Listed are 8 crystals of space group Fd-3m together with their band gap, formation energy and lattice parameter a. The values were calculated in GPAW with PBEsol+D3(BJ).

```
crystal  band gap (eV)  formation energy (eV/atom)   a (Å)
SiO2               5.5                     −2.7366  7.4618
CO2                4.0                     −0.3966  6.3072
GeO2               2.5                     −1.4456  8.0041
SnO2               1.7                     −1.2070  8.8070
LiZn               0.0                     −0.2149  5.9403
LiAl               0.0                     −0.1846  6.2323
LiGa               0.0                     −0.3882  6.0802
LiCd               0.0                     −0.2796  6.4582
```

Taken as a whole, the data suggest that a larger lattice parameter a is usually accompanied by a lower formation energy. An exception is SnO2 compared with SiO2: its lattice parameter a is larger, 8.8070 Å against 7.4618 Å, yet its formation energy, −1.2070 eV/atom, is higher than the −2.7366 eV/atom of SiO2. Separating the 4 crystals that contain oxygen from the others gives mean lattice parameter a values of 7.6450 Å and 6.1777 Å respectively. With 8.8070 Å, SnO2 shows the largest lattice parameter a of the set, while LiZn, with 5.9403 Å, shows the smallest.